Calculations with r2SCAN+D3(BJ) in VASP gave the formation energy, mean nearest-neighbour distance and minimum direct gap of 11 crystals that contain carbon. These values are collected in the table. Unlike the other columns, the mean atomic mass is fixed by the formula. It was not calculated.

| crystal | formation energy (eV/atom) | mean nearest-neighbour distance (Å) | minimum direct gap (eV) | mean atomic mass (u) |
|---|---|---|---|---|
| CO2 (rutile) | -1.354 | 1.17 | 7.690 | 14.7 |
| CO2 (R-3c) | -1.353 | 1.17 | 7.366 | 14.7 |
| SiC (wurtzite) | -0.380 | 1.88 | 4.508 | 20.0 |
| AgCNO (P2_1/m) | -0.308 | 1.42 | 3.457 | 37.5 |
| LiC2N3 (Cmcm) | -0.201 | 1.36 | 4.480 | 12.2 |
| Si2GeC3 (P3m1) | -0.133 | 1.89 | 3.510 | 27.5 |
| H4C5 (P2_1/c) | -0.059 | 1.12 | 3.336 | 7.1 |
| Si3PbC4 (Pmm2) | 0.168 | 1.92 | 1.446 | 42.4 |
| CS2 (Pbcn) | 0.186 | 1.55 | 3.175 | 25.4 |
| CS2 (R-3c) | 0.187 | 1.55 | 3.252 | 25.4 |
| Se2C (rutile) | 0.680 | 1.69 | 2.462 | 56.7 |

In most pairs of crystals, the one with the higher formation energy has the smaller minimum direct gap. Check CS2 (R-3c) and Si3PbC4 for yourself. CS2 (R-3c) has the higher formation energy (0.187 eV/atom, against 0.168 eV/atom for Si3PbC4), yet its minimum direct gap (3.252 eV) is larger than that of Si3PbC4 (1.446 eV). 3 crystals in the table contain oxygen. Their mean minimum direct gap is 6.171 eV. The others average 3.271 eV.